# Refractive index, density and band gap of crystals that contain platinum

For 13 crystals that contain platinum, refractive index, density and band gap were calculated with PBEsol using Quantum ESPRESSO 7.5 and are tabulated below.

```
crystal                long-wavelength refractive index  density (g/cm³)  band gap (eV)
K2PtBr4 (P4/mmm)                                  1.783              4.3            1.4
TiPtGe (half-Heusler)                             4.375             10.1            0.9
PtP2 (Pa-3)                                       4.314              9.3            1.2
RbKPtCl6 (F-43m)                                  1.847              3.8            1.7
TiPtSn (half-Heusler)                             4.463             10.3            0.8
Rb2PtCl6 (Fm-3m)                                  1.831              4.0            1.8
Rb2PtH6 (Fm-3m)                                   1.675              4.1            3.9
Li8PtO6 (R-3)                                     1.993              4.6            2.2
Cs2PtCl6 (Fm-3m)                                  1.806              4.2            1.9
Na2PtH6 (Fm-3m)                                   1.851              4.3            3.4
K2PtCl6 (Fm-3m)                                   1.855              3.5            1.7
K2PtH4 (I4/mmm)                                   1.725              3.7            2.6
Li2PtH6 (Fm-3m)                                   2.107              5.0            2.5
```

On the whole, the refractive index is higher where the density is higher. Compared with K2PtCl6, K2PtBr4 has the higher density (4.3 g/cm³ against 3.5 g/cm³), yet its refractive index of 1.783 is lower than the 1.855 of K2PtCl6.

With only one element changing down its group, the refractive index decreases throughout: K2PtCl6 1.855, Rb2PtCl6 1.831, Cs2PtCl6 1.806. The highest refractive index belongs to TiPtSn, at 4.463. The lowest refractive index belongs to Rb2PtH6, at 1.675.